Distance to the site's neighbours and gap between filled and empty levels for a set of point defects in crystals that contain chlorine

The distance to the site's neighbours and gap between filled and empty levels in the following table were computed in VASP with r2SCAN, for 20 point defects in crystals that contain chlorine.

| crystal | crystal structure | defect | mean distance to neighbours (Å) | gap between filled and empty levels (eV) |
|---|---|---|---|---|
| CaHClO | P6_3mc | 12.5% P | 1.38 | 0.000 |
| CoH4Cl2O2 | C2/m | 25% Te | 2.30 | 0.000 |
| Rb2SnCl6 | Fm-3m | Al-doped, cell of 36 atoms | 2.31 | 0.000 |
| K2PtCl4 | P4/mmm | Pd-doped, cell of 28 atoms | 2.32 | 1.668 |
| CuCl | zinc blende | Br-doped, cell of 32 atoms | 2.45 | 0.957 |
| Hg3S2Cl2 | I2_13 | As-doped, cell of 28 atoms | 2.51 | 0.742 |
| InCl3 | – | Y-doped, sheet, cell of 32 atoms | 2.65 | 4.596 |
| CsMgCl3 | P6_3/mmc | Br-doped, cell of 30 atoms | 2.67 | 5.934 |
| YH2Cl | P6/mmm | 25% Se | 2.69 | 0.000 |
| CdCl2 | – | 14.3% Sb, sheet | 2.85 | 1.065 |
| AcCl3 | P6_3/m | 25% Sr | 3.06 | 0.000 |
| Na6BrClO2 | Fm-3m | S-doped, cell of 40 atoms | 3.06 | 0.000 |
| RbK2Cl3 | Immm | 10% Ba | 3.10 | 0.000 |
| TlCl | Cmcm | Se-doped, cell of 24 atoms | 3.12 | 0.193 |
| BaCl2 | fluorite | Na-doped, cell of 24 atoms | 3.13 | 0.000 |
| CaCl2 | fluorite | Te-doped, cell of 48 atoms | 3.15 | 0.000 |
| KCl | rock salt | Se-doped, cell of 32 atoms | 3.25 | 0.000 |
| KSn2Cl5 | I4/mcm | Cs-doped, cell of 32 atoms | 3.54 | 3.241 |
| Rb2ZnNiCl6 | P-3m1 | K-doped, cell of 30 atoms | 3.56 | 2.454 |
| LaTeCl | Pnma | 12.5% Br | 3.59 | 0.000 |

- The distance to the site's neighbours ranges from 1.38 Å for CaHClO with 12.5% P to 3.59 Å for LaTeCl with 12.5% Br.
- Knowing the distance to the site's neighbours of one of these crystals doesn't tell you much about its gap between filled and empty levels.
- If you separate the 3 crystals that contain hydrogen from the others, the mean distance to the site's neighbours comes to 2.12 Å for them and 2.96 Å for the rest.
- Cs-doped KSn2Cl5 and LaTeCl with 12.5% Br have nearly the same distance to the site's neighbours (3.54 Å and 3.59 Å), but clearly different gaps between filled and empty levels: 3.241 eV against 0.000 eV.